# Calculated distance to the site's neighbours and substitution energy across calcium-doped crystals

We run MACE with MACE-MPA-0 on 8 calcium-doped crystals and report their calculated distance to the site's neighbours and substitution energy in the table.

```
crystal  crystal structure                      defect  mean distance to neighbours (Å)  substitution energy (eV)
LiNbO3                 R3c  Ca-doped, cell of 40 atoms                           2.3370                      -2.4
MgSe              wurtzite  Ca-doped, cell of 36 atoms                           2.8072                      -0.9
SrLu2O4               Cmcm  Ca-doped, cell of 28 atoms                           2.5319                      -0.1
Sr2PH                 P3m1  Ca-doped, cell of 36 atoms                           2.8573                       0.2
Sr4As2O             I4/mmm  Ca-doped, cell of 35 atoms                           2.6983                       0.2
BaIr2P2             I4/mmm  Ca-doped, cell of 25 atoms                           3.6223                       0.7
YC2                 I4/mmm  Ca-doped, cell of 24 atoms                           2.6755                       0.9
ZrO2              P4_2/nmc  Ca-doped, cell of 48 atoms                           2.3043                       4.6
```

Sorting by the distance to the site's neighbours leaves the substitution energy without any clear pattern.